### A table of density of states near the Fermi level, volume per atom and formation energy for crystals of three elements

Take 19 crystals of three elements. Their density of states near the Fermi level, volume per atom and formation energy were worked out with PBE in GPAW, and that is what the table shows.

```
crystal	DOS within 0.2 eV of the Fermi level (states/eV per atom)	volume per atom (Å³)	formation energy (eV/atom)
Al4NiPt3 (R3)	0.21	14.355	-0.92
SiGe2Sn (P3m1)	0.08	25.865	0.09
AgIrW2 (Pmm2)	0.67	15.635	0.24
MgSc2C2 (P-3m1)	0.06	13.455	-0.18
Al2CuPt (P4/mmm)	0.30	14.161	-0.57
Ag2AuSn (Pm)	0.30	19.468	-0.06
InAu2Sb3 (Imm2)	0.47	28.917	-0.02
Ca2Ga3Ag3 (Pm)	0.47	21.498	-0.31
AlSb3As4 (Pmm2)	0.19	25.206	-0.01
Al2CuAg (Cm)	0.33	15.438	-0.06
Si6SnC (R3m)	0.09	19.118	0.28
ZnCuSi (P-62m)	0.40	14.618	0.16
TiTaW2 (Pmmm)	1.23	16.592	-0.01
Ag2AuSn (Pmm2)	0.27	19.479	-0.06
TiWGe2 (P4mm)	0.53	15.799	-0.16
Ta3NbC4 (P4/mmm)	0.34	11.218	-0.65
HfVGe (I4/mmm)	0.52	16.746	-0.61
HfWN (Cmmm)	0.66	13.959	-0.62
Co3NiSn4 (R3)	0.49	15.892	0.04
```

Of all the crystals here, the density of states near the Fermi level is highest for TiTaW2 (1.23 states/eV per atom) and lowest for MgSc2C2 (0.06 states/eV per atom). In this table the density of states near the Fermi level and the volume per atom don't show any clear relation to each other. Averaged over the 4 crystals that contain tungsten, the density of states near the Fermi level is 0.77 states/eV per atom. For the remaining ones it is 0.30 states/eV per atom.